The workflow computed lattice parameter b and mean nearest-neighbour distance for 9 crystals of space group Cccm. It used PBE as the method and VASP as the program. The results are collected in the following table.

| crystal | b (Å) | mean nearest-neighbour distance (Å) |
|---|---|---|
| Sc2GeTe4 | 11.7554 | 2.92 |
| SrAl3Ga | 11.0928 | 2.80 |
| SrAl2S4 | 10.6166 | 2.39 |
| SrIn2S4 | 10.6150 | 2.57 |
| ScInGeTe4 | 12.1157 | 2.96 |
| Y2ScInN4 | 9.4943 | 2.35 |
| ScGeSbTe4 | 11.9337 | 2.97 |
| SnBi2Te4 | 12.5872 | 3.15 |
| YSc2AlN4 | 9.0018 | 2.21 |

For SnBi2Te4, the mean nearest-neighbour distance is 3.15 Å. No other crystal in the table reaches this value. At the other end, YSc2AlN4 has the smallest mean nearest-neighbour distance, 2.21 Å. In this table, a larger mean nearest-neighbour distance tends to go with a larger lattice parameter b. The tendency has exceptions. The tendency does not hold for every pair. For SrIn2S4, the mean nearest-neighbour distance is larger than for SrAl2S4 (2.57 Å and 2.39 Å), but the lattice parameter b is smaller (10.6150 Å and 10.6166 Å).